Crystals that contain tellurium: Young's modulus and Poisson's ratio

Listed are 9 crystals that contain tellurium with their Young's modulus and Poisson's ratio, as calculated with r2SCAN in the unnamed plane-wave code.

| crystal | structure | Young's modulus (GPa) | Poisson's ratio |
|---|---|---|---|
| CdHg3Te4 | P-43m | 30.0 | 0.3752 |
| MgTe | zinc blende | 36.5 | 0.3375 |
| ZnCd3Te2SeS | Cm | 46.1 | 0.3449 |
| MgGa2Te2Se2 | C2 | 47.8 | 0.2666 |
| CdTe | P3_221 | 48.2 | 0.3223 |
| ZnCdTe2 | Cm | 49.1 | 0.3164 |
| AlCdBiTe | R3m | 51.3 | 0.2971 |
| Pb4Te3Se | R3m | 52.1 | 0.2561 |
| Ga2CuAgTe2Se2 | C2 | 59.9 | 0.3202 |

Young's modulus and Poisson's ratio tend to move in opposite directions, a higher Young's modulus mostly going with a lower Poisson's ratio. Ga2CuAgTe2Se2 departs from this: its Young's modulus is higher than that of MgGa2Te2Se2 (59.9 GPa against 47.8 GPa), yet its Poisson's ratio is higher (0.3202 against 0.2666). The Poisson's ratio ranges from 0.2561 for Pb4Te3Se to 0.3752 for CdHg3Te4. The mean Poisson's ratio is 0.3312 for the 5 crystals that contain cadmium and 0.2951 for the remainder.

Such calculations leave open whether every one of these crystals can be made, and some are known only on paper.